# Overview of volume per atom, minimum direct gap and density in crystals of three elements

Each row below is one of 10 crystals of three elements, with its volume per atom, minimum direct gap and density as calculated by GPAW 26.7.0 using PBE.

| crystal | volume per atom (Å³) | minimum direct gap (eV) | density (g/cm³) |
|---|---|---|---|
| Si3SnO8 (C2) | 16.24 | 3.5 | 2.8 |
| Al2B3N5 (Cm) | 8.96 | 3.0 | 2.9 |
| NiSi3P4 (I-42m) | 17.76 | 0.5 | 3.1 |
| Li6BiP (P-6m2) | 18.02 | 1.1 | 3.2 |
| ScAlO3 (R3c) | 10.08 | 4.8 | 4.0 |
| ZrTiO4 (P2_12_12) | 11.57 | 2.7 | 4.9 |
| CsMnBi (P4/nmm) | 36.92 | 0.5 | 6.0 |
| Ge2SnTe3 (P-3m1) | 28.78 | 0.3 | 6.2 |
| Cu7AuO4 (C2/m) | 14.05 | 0.3 | 7.0 |
| Hf3TiO8 (Cmmm) | 10.65 | 1.7 | 9.2 |

- On the whole, volume per atom and minimum direct gap move in opposite directions here: a larger volume per atom usually comes with a smaller minimum direct gap.
- One exception is Si3SnO8. Its volume per atom is larger than that of Hf3TiO8 (16.24 Å³ against 10.65 Å³), yet its minimum direct gap is larger (3.5 eV against 1.7 eV).
- Li6BiP and Cu7AuO4 form another exception. The volume per atom of Li6BiP is 18.02 Å³ and that of Cu7AuO4 is 14.05 Å³, so Li6BiP has the larger volume per atom of the two. Its minimum direct gap, however, is larger: 1.1 eV for Li6BiP against 0.3 eV for Cu7AuO4.